### Crystals of space group C2/m that contain tellurium: bulk modulus, Young's modulus, maximum zone-centre phonon frequency without LO shift and density

The table below gives the bulk modulus, Young's modulus, maximum zone-centre phonon frequency without LO shift and density of 14 crystals of space group C2/m that contain tellurium, as calculated with MACE-MPA-0 in MACE.

| crystal | bulk modulus (GPa) | Young's modulus (GPa) | max. phonon at Γ, no LO shift (cm⁻¹) | density (g/cm³) |
|---|---|---|---|---|
| Sb4Te3Se3 | 19.88 | 28.42 | 183 | 5.8 |
| ThBaTe4 | 35.72 | 32.57 | 160 | 6.8 |
| CdPbTe2 | 38.74 | 45.82 | 102 | 7.5 |
| CdPb4Te5 | 39.15 | 44.84 | 106 | 7.7 |
| GeBiSbTe4 | 39.33 | 28.53 | 143 | 6.9 |
| Pb4Te2SeS | 41.48 | 55.01 | 161 | 7.7 |
| Sn4Te2SeS | 43.05 | 52.10 | 143 | 5.9 |
| Ge3SnTe4 | 44.75 | 68.39 | 154 | 6.2 |
| Cd4Te2SeS | 46.86 | 50.59 | 160 | 6.6 |
| Pt3Te2Se4 | 47.46 | 46.56 | 196 | 8.9 |
| Ge4Te2SeS | 56.17 | 81.82 | 172 | 5.7 |
| Cr2NiTe4 | 60.03 | 65.74 | 206 | 6.9 |
| V2TeSe | 64.32 | 75.83 | 229 | 6.8 |
| Bi4TeSeO4 | 85.60 | 72.66 | 412 | 9.3 |

- Of the crystals in the table, Bi4TeSeO4 has the highest density, at 9.3 g/cm³, and Ge4Te2SeS the lowest, at 5.7 g/cm³.
- For the crystals listed, knowledge of the bulk modulus gives little indication of the density.
- Cd4Te2SeS and Pt3Te2Se4 have nearly the same bulk modulus (46.86 GPa and 47.46 GPa) but clearly different values of density (6.6 g/cm³ and 8.9 g/cm³).
- The 3 crystals that contain germanium have a mean density of 6.3 g/cm³, while the remaining crystals have a mean of 7.3 g/cm³.